Each row of the table is one of 10 point defects in crystals that contain hafnium, and the columns give the change in volume per atom and distance to the site's neighbours. These values were obtained by calculation with SevenNet-0 in SevenNet 0.13.0.

| crystal | crystal structure | defect | change in volume (%) | mean distance to neighbours (Å) |
|---|---|---|---|---|
| Hf6Ni16Ge7 | Fm-3m | As-doped, cell of 29 atoms | 0.1 | 2.374 |
| Hf3Ti3C2N4 | Cm | Sn-doped, cell of 36 atoms | 1.7 | 2.337 |
| Sr3HfTi2O9 | Cmmm | Bi-doped, cell of 30 atoms | 5.9 | 2.211 |
| HfTi3N4 | R-3m | C-doped, cell of 32 atoms | 0.5 | 2.193 |
| HfTi4N5 | R-3m | W-doped, cell of 40 atoms | -0.7 | 2.179 |
| Hf2Ti5N7 | C2/m | 14.3% C | 0.7 | 2.157 |
| ZrHf2TiO8 | Pm | Nb-doped, cell of 24 atoms | 0.2 | 2.138 |
| HfTi3O8 | Cm | 11.1% Sb | 1.8 | 2.015 |
| Ba2HfTiO6 | Amm2 | N-doped, cell of 40 atoms | 0.3 | 1.839 |
| ZrHfSi2O8 | I-4 | N-doped, cell of 24 atoms | 0.6 | 1.750 |

Of all the crystals listed, Bi-doped Sr3HfTi2O9 has the largest change in volume per atom and W-doped HfTi4N5 the smallest change in volume per atom, with 5.9 % and -0.7 %. It is worth checking whether distance to the site's neighbours and change in volume per atom are related. In this table they show no clear connection. Compare Bi-doped Sr3HfTi2O9 and C-doped HfTi3N4. Their distance to the site's neighbours is almost identical (2.211 Å and 2.193 Å), while their change in volume per atom differs clearly (5.9 % and 0.5 %).